Below are 13 point defects in crystals that contain cadmium. For each, the table gives change in volume per atom and distance to the site's neighbours as calculated with PBE in the unnamed code.

| crystal | crystal structure | defect | change in volume (%) | mean distance to neighbours (Å) |
|---|---|---|---|---|
| Cd2HgTe2Se | Imm2 | Sb-doped, cell of 30 atoms | −0.403 | 2.7676 |
| CdHgTeS | P-4m2 | 25% Ga | −0.675 | 2.5366 |
| Zn5Cd2O7 | R3m | 14.3% N | −0.558 | 2.0035 |
| CdPbTe2 | R-3m | 25% Al | −1.801 | 2.9735 |
| ZnCd5SeS5 | P3m1 | In-doped, cell of 48 atoms | 0.768 | 2.5853 |
| Zn5CdO6 | P3m1 | Fe-doped, cell of 36 atoms | 0.022 | 1.9462 |
| MnCd2S3 | P3m1 | 5.56% In | 0.146 | 2.5299 |
| Zn3CdO4 | P3m1 | N-doped, cell of 48 atoms | −0.087 | 1.9692 |
| CdHg5S6 | Pm | 20% Al | −1.883 | 2.3673 |
| Zn3Cd8HgSe10S2 | P1 | Sb-doped, cell of 24 atoms | 1.651 | 2.7006 |
| ZnCdO2 | P3m1 | In-doped, cell of 48 atoms | 0.366 | 2.1021 |
| CdSO4 | Pmn2_1 | Cu-doped, cell of 24 atoms | 0.427 | 2.2808 |
| CdS | P6_3mc | 12.5% B | −2.414 | 2.4699 |

No clear trend connects change in volume per atom with distance to the site's neighbours for these crystals. Change in volume per atom ranges from −2.414 % for CdS with 12.5% B to 1.651 % for Sb-doped Zn3Cd8HgSe10S2. The 3 crystals that contain selenium have a mean change in volume per atom of 0.672 %. The others have a mean change in volume per atom of −0.646 %.